Calculated volume per atom and maximum atomic spin moment of crystals of four elements

Listed here are 14 crystals of four elements with their volume per atom and maximum atomic spin moment. The values come from calculations with PBE, run in VASP 6.6.1.

```
crystal      structure  volume per atom (Å³)  max. spin moment of an atom (μB)
Ba2FeMoO6        Fm-3m                  13.6                               3.7
Ta3CoNi2C        Fd-3m                  13.0                               0.0
Sc3Mn2OsSi3       Amm2                  15.8                               2.5
Y3ZrFe14B6      P6/mmm                  11.9                               2.3
La3Co2Rh6B6       Fmmm                  13.6                               0.0
Fe2Ni4CuPt        P2/m                  12.0                               2.8
LiNiP3O9            R3                  14.7                               1.6
MnFeCo5Pt         Pmmm                  11.9                               3.1
Mn2ZnCdO4       P4/mmm                  11.7                               4.5
LaGdSeO2          P3m1                  19.6                               6.8
Mg2CrCo5B2      P4/mbm                  10.6                               1.0
Nb3Co3Si2Ge      P-62m                  13.8                               0.0
ScAl2Fe4Ni5     P4/mmm                  12.2                               2.4
K2OsH5Br          I4mm                  18.3                               1.2
```

No clear relation between maximum atomic spin moment and volume per atom appears in this table. Averaged over the 4 crystals that contain oxygen, the maximum atomic spin moment is 4.2 μB, against 1.5 μB for the rest.